**Mean nearest-neighbour distance and density in crystals that contain zirconium, computed values**

Using VASP with PBE+D3(BJ), mean nearest-neighbour distance and density were calculated for 11 crystals that contain zirconium. The table gives the results. Mean atomic masses come from the formulas, not from the calculations.

\begin{tabular}{lrrr}
\hline
crystal & mean nearest-neighbour distance (Å) & density (g/cm³) & mean atomic mass (u) \\
\hline
ZrCl3 (P-31m) & 2.536 & 3.403 & 49 \\
ZrF4 (Ccce) & 2.126 & 4.450 & 33 \\
ZrTi2SnS8 (C2/m) & 2.489 & 3.846 & 47 \\
ZrPtSe2S2 (C2/m) & 2.493 & 6.707 & 85 \\
ZrSnTeS3 (P3m1) & 2.634 & 4.980 & 72 \\
ZrTiTe4 (Cmc2\_1) & 2.746 & 6.793 & 108 \\
YZrCl2 (R3m) & 2.687 & 4.250 & 63 \\
ZrSe3 (P2\_1/m) & 2.561 & 5.890 & 82 \\
Zr2CS2 (I4/mmm) & 2.393 & 4.338 & 52 \\
ZrHfVTe6 (P3m1) & 2.817 & 7.484 & 121 \\
ZrHfCl6 (P-31m) & 2.515 & 3.863 & 60 \\
\hline
\end{tabular}

In general, density and mean atomic mass go up together here, with a few departures. Compare ZrF4 with ZrHfCl6. The density of ZrF4 is 4.450 g/cm³, that of ZrHfCl6 3.863 g/cm³, and yet the mean atomic mass of ZrF4 (33 u) is lower than that of ZrHfCl6 (60 u). Volume per atom of ZrHfCl6 is 25.923 Å³, against 12.479 Å³ for ZrF4. That is why ZrHfCl6 is the less dense of the two even with heavier atoms. Density is mean atomic mass over volume per atom. Of all entries, ZrHfVTe6 has the highest density (7.484 g/cm³) and ZrCl3 the lowest (3.403 g/cm³).

Whether each crystal can actually be made is not settled by these calculations. Some are only on paper.